The following table reports the lattice parameter a and effective electron mass of 13 crystals of space group I4/m. All values were computed at the PBEsol level with CP2K.

```
crystal    a (Å)  electron mass (mₑ)
Ca2TaAlO6   5.36                 1.1
Sr2HfSnO6   5.73                 0.4
Sr2HfTiO6   5.62                 0.7
Sr2ZrHfO6   5.75                 0.6
Ca2ZrHfO6   5.62                 0.8
Sr2MgWO6    5.58                 1.2
Sr2NbSbO6   5.82                 0.5
Ca2ZnMoO6   5.45                 2.0
Ca2TaSbO6   5.73                 0.5
Sr2NbBiO6   5.88                 0.6
Sr2TiSnO6   5.63                 0.5
ZrHfPb2O6   5.81                 0.3
Sr2TiPbO6   5.69                 0.4
```

For most of the crystals, a larger lattice parameter a goes together with a smaller effective electron mass. An exception is Sr2NbBiO6: its lattice parameter a (5.88 Å) is larger than that of Sr2TiPbO6 (5.69 Å), yet its effective electron mass (0.6 mₑ) is larger than that of Sr2TiPbO6 (0.4 mₑ). Sr2ZrHfO6 and Sr2TiSnO6 likewise do not follow the tendency. With 5.75 Å, the lattice parameter a of Sr2ZrHfO6 is larger than the 5.63 Å of Sr2TiSnO6, but its effective electron mass (0.6 mₑ) is larger than that of Sr2TiSnO6 (0.5 mₑ).